# Computed surface energy, work function and density of states near the Fermi level for films with (110) faces

Each row is one of 8 films with (110) faces, with its surface energy, work function and density of states near the Fermi level as calculated with PBEsol in VASP.

| crystal | crystal structure | film | surface energy (J/m²) | work function (eV) | DOS within 0.2 eV of the Fermi level (states/eV per atom) |
|---|---|---|---|---|---|
| Pt(110) | fcc | 9.7 Å | 2.28 | 5.314 | 1.80 |
| TaNbMo2(110) | Heusler | 4.5 Å | 2.93 | 4.535 | 1.40 |
| TiFe(110) | CsCl type | 4.1 Å | 2.68 | 4.342 | 1.39 |
| HfW(110) | CsCl type | 9.3 Å | 2.29 | 4.502 | 1.38 |
| Nb3Co2Mo(110) | Fmm2 | 8.5 Å | 2.93 | 4.308 | 1.15 |
| Al3CoPtIr(110) | P4mm | 8.1 Å | 2.12 | 5.032 | 0.62 |
| Cu(110) | fcc | 5.1 Å | 1.90 | 4.559 | 0.36 |
| HfTiCrN3(110) | I4mm | 8.6 Å | 1.36 | 3.068 | 0.25 |

Most of the time, the crystal with the higher density of states near the Fermi level is also the one with the higher surface energy. One exception is Pt(110) against Nb3Co2Mo(110): Pt(110) has the higher density of states near the Fermi level (1.80 states/eV per atom against 1.15 states/eV per atom), yet its surface energy is lower, 2.28 J/m² against 2.93 J/m². Similar density of states near the Fermi level doesn't mean similar surface energy, as TaNbMo2(110) (1.40 states/eV per atom) and HfW(110) (1.38 states/eV per atom) show with a surface energy of 2.93 J/m² and 2.29 J/m² respectively.